**Change in volume per atom, distance to the site's neighbours and maximum atomic spin moment of point defects in crystals that contain indium from calculation**

The table below lists the change in volume per atom, distance to the site's neighbours and maximum atomic spin moment of 7 point defects in crystals that contain indium. I calculated all values with PBEsol in the unnamed code.

| crystal | crystal structure | defect | change in volume (%) | mean distance to neighbours (Å) | max. spin moment of an atom (μB) |
|---|---|---|---|---|---|
| ScGaIn2O6 | R3 | Hg-doped, cell of 40 atoms | 0.7 | 2.31 | 0.15 |
| InAlN2 | Cm | C-doped, cell of 36 atoms | 0.8 | 2.06 | 0.30 |
| In2SiGeO7 | Cm | Al-doped, cell of 44 atoms | 0.3 | 1.78 | 0.33 |
| InBO3 | R-3c | N-doped, cell of 40 atoms | 0.5 | 1.45 | 0.41 |
| In2S3 | R-3c | Ti-doped, cell of 40 atoms | -0.9 | 2.48 | 0.56 |
| InCuSe2 | I-42d | 10% Ni | -0.3 | 2.32 | 0.57 |
| In2O3 | R-3c | Fe-doped, cell of 40 atoms | -1.3 | 2.08 | 3.86 |

The change in volume per atom ranges from -1.3 % for Fe-doped In2O3 to 0.8 % for C-doped InAlN2. As a tendency, the maximum atomic spin moment falls as the change in volume per atom rises in this table. C-doped InAlN2 and Hg-doped ScGaIn2O6 go against this: with 0.8 % against 0.7 %, C-doped InAlN2 has the larger change in volume per atom, while its maximum atomic spin moment (0.30 μB) is larger than that of Hg-doped ScGaIn2O6 (0.15 μB).